Ionisation energy, electron affinity and band gap of films with (11-20) faces

Listed here are 7 films with (11-20) faces with their ionisation energy, electron affinity and band gap, as calculated with HSE06+D3(BJ) in VASP 6.6.1. The structures used here had been relaxed beforehand with r2SCAN, not with the method of the calculations themselves.

| crystal | crystal structure | film | ionisation energy (eV) | electron affinity (eV) | band gap (eV) |
|---|---|---|---|---|---|
| InGaZnO4(11-20) | R3m | 8.3 Å | 7.13 | 4.2 | 3.0 |
| ZnHgTeS(11-20) | P3m1 | 8.6 Å | 6.08 | 4.1 | 2.0 |
| ZnHgTeSe(11-20) | P3m1 | 6.5 Å | 6.04 | 3.9 | 2.1 |
| In3P2N(11-20) | P3m1 | 5.9 Å | 5.59 | 4.2 | 1.3 |
| Ga3In2As4P(11-20) | R3m | 8.2 Å | 5.41 | 3.6 | 1.8 |
| In2SbP(11-20) | P3m1 | 6.7 Å | 5.41 | 4.1 | 1.3 |
| BaAgAs(11-20) | P6_3/mmc | 11.4 Å | 3.76 | 3.1 | 0.6 |

No crystal here exceeds the band gap of InGaZnO4(11-20), which is 3.0 eV, and none falls below that of BaAgAs(11-20), which is 0.6 eV. A higher ionisation energy mostly goes with a larger band gap in this table. In3P2N(11-20) has a higher ionisation energy than Ga3In2As4P(11-20) (5.59 eV against 5.41 eV), yet its band gap is smaller: 1.3 eV against 1.8 eV.